In-plane Young's modulus and mean nearest-neighbour distance of sheets that contain antimony

This table covers 15 sheets that contain antimony. It shows in-plane Young's modulus and mean nearest-neighbour distance. Each value is a PET-OMAD-S result from UPET.

```
crystal      in-plane Young's modulus (N/m)  mean nearest-neighbour distance (Å)
SnBiSbTe4                              48.1                               3.0565
BiSbTe3                                39.7                               3.0389
BiSbTe2Se                              43.1                               2.9963
InBiSb2Te6                             45.2                               2.9811
InSbTe3                                40.7                               2.9558
GeSb2Te4                               55.4                               2.9506
Sb4Te3Se2S                             45.7                               2.8781
SnBiSbSe4                              52.9                               2.8753
ScSbTe2Se                              52.8                               2.8730
BiSbSe3                                46.8                               2.8453
GeSb2Te2Se2                            59.7                               2.8425
BiSbS3                                 54.4                               2.7231
Ge2Sb2S5                               96.3                               2.6626
GeSb2S4                                63.0                               2.6342
BSb                                    80.2                               2.1376
```

Compare the two ends. Ge2Sb2S5 shows the highest in-plane Young's modulus, 96.3 N/m. BiSbTe3 shows the lowest in-plane Young's modulus, 39.7 N/m. There is a tendency here. Crystals with a larger mean nearest-neighbour distance mostly show a lower in-plane Young's modulus.

Not every crystal fits. SnBiSbTe4 has a larger mean nearest-neighbour distance than InSbTe3 (3.0565 Å against 2.9558 Å), but a higher in-plane Young's modulus (48.1 N/m against 40.7 N/m). This is not the only exception. GeSb2Te4 has a larger mean nearest-neighbour distance than BiSbSe3, at 2.9506 Å against 2.8453 Å. But the in-plane Young's modulus of GeSb2Te4 is higher than that of BiSbSe3: 55.4 N/m compared with 46.8 N/m.